## Calculated maximum gap near the Fermi level and maximum atomic spin moment for point defects in crystals that contain oxygen

The table below lists 19 point defects in crystals that contain oxygen with their maximum gap near the Fermi level and maximum atomic spin moment, all calculated with PBE in Quantum ESPRESSO.

| crystal | crystal structure | defect | max. gap near the Fermi level (eV) | max. spin moment of an atom (μB) |
|---|---|---|---|---|
| CrAl3O6 | R3 | Si-doped, cell of 40 atoms | 2.221 | 2.59 |
| LiNbO3 | R3c | Nb vacancy, cell of 39 atoms | 2.073 | 0.83 |
| BaSrSb4O12 | P2/m | Sb vacancy (site 2 of 2), cell of 35 atoms | 1.671 | 0.70 |
| AlGa2InO6 | Cm | Ga vacancy (site 2 of 2), cell of 29 atoms | 1.683 | 0.66 |
| ZrO2 | rutile | Zr vacancy, cell of 23 atoms | 3.138 | 0.66 |
| NaSbO3 | Fd-3m | Sb vacancy, cell of 39 atoms | 0.723 | 0.65 |
| MgSO4 | Cmcm | 16.7% Cu | 4.321 | 0.64 |
| Zr3HfO8 | Pmm2 | Zr vacancy (site 1 of 2), cell of 23 atoms | 3.373 | 0.64 |
| SrSb2O6 | P-31m | Sb vacancy, cell of 26 atoms | 2.021 | 0.63 |
| ScGaO3 | R3c | 16.7% N | 1.889 | 0.60 |
| Sr3Ti2O7 | I4/mmm | 14.3% N | 0.875 | 0.57 |
| GaInO3 | Cm | 16.7% N | 0.453 | 0.49 |
| MgZnO2 | P3m1 | Mg vacancy, −1% biaxial strain in the (0001) plane, cell of 35 atoms | 1.860 | 0.28 |
| AlCuO2 | P6_3/mmc | Al vacancy, −2.4% biaxial strain in the (0001) plane, cell of 31 atoms | 1.584 | 0.25 |
| Al2O3 | C2/m | F interstitial, cell of 31 atoms | 4.444 | 0.22 |
| SiGeO4 | I-4 | In-doped, cell of 30 atoms | 3.665 | 0.15 |
| Si2GeO6 | C2 | 16.7% Al | 4.443 | 0.15 |
| Pt3PO4F3 | R3 | 12.5% N | 0.670 | 0.10 |
| MgZnH4O4 | – | Li-doped, sheet, cell of 40 atoms | 2.581 | 0.05 |

For the maximum gap near the Fermi level, the two extremes are the F interstitial in Al2O3, at 4.444 eV, and GaInO3 with 16.7% N, at 0.453 eV. For this set of crystals, the maximum atomic spin moment and the maximum gap near the Fermi level vary without any clear link between them.